**Ionisation energy, band gap and electron affinity for a set of films that contain cadmium**

This table gathers calculated values of ionisation energy, band gap and electron affinity for 9 films that contain cadmium. The calculations used PBEsol+D3 and were run in SIESTA. All structures had been relaxed with PBE before these calculations.

| crystal | crystal structure | film | ionisation energy (eV) | band gap (eV) | electron affinity (eV) |
|---|---|---|---|---|---|
| MgCd2SeS2(11-20) | P3m1 | 4.2 Å | 6.1 | 2.6 | 3.5 |
| MgCd4Se5(11-20) | R3m | 4.4 Å | 5.9 | 2.3 | 3.6 |
| Zn2CdO3(11-20) | P3m1 | 10.1 Å | 5.7 | 0.9 | 4.9 |
| Cd3Hg2SeS4(11-20) | R3m | 4.2 Å | 5.7 | 1.9 | 3.8 |
| Zn3CdO4(11-20) | P3m1 | 5.0 Å | 5.7 | 1.5 | 4.2 |
| ZnCdO2(11-20) | R3m | 5.1 Å | 5.4 | 1.2 | 4.3 |
| Mg2ZnCdO4(11-20) | P3m1 | 8.4 Å | 5.4 | 1.5 | 3.9 |
| SrCdGeTe4(100) | P-42m | 4.2 Å | 5.2 | 1.3 | 3.9 |
| Cd2SiO4(010) | Pbam | 4.9 Å | 4.8 | 0.4 | 4.4 |

Crystals with a larger band gap tend to have a higher ionisation energy as well. The trend does not hold for Mg2ZnCdO4(11-20) and Zn2CdO3(11-20). Although Mg2ZnCdO4(11-20) has the larger band gap (1.5 eV versus 0.9 eV), its ionisation energy of 5.4 eV is lower than the 5.7 eV of Zn2CdO3(11-20). Among these crystals, MgCd2SeS2(11-20) has the highest ionisation energy (6.1 eV) and Cd2SiO4(010) the lowest (4.8 eV). On average, the ionisation energy is 5.9 eV for the 3 crystals that contain selenium and 5.4 eV for the others.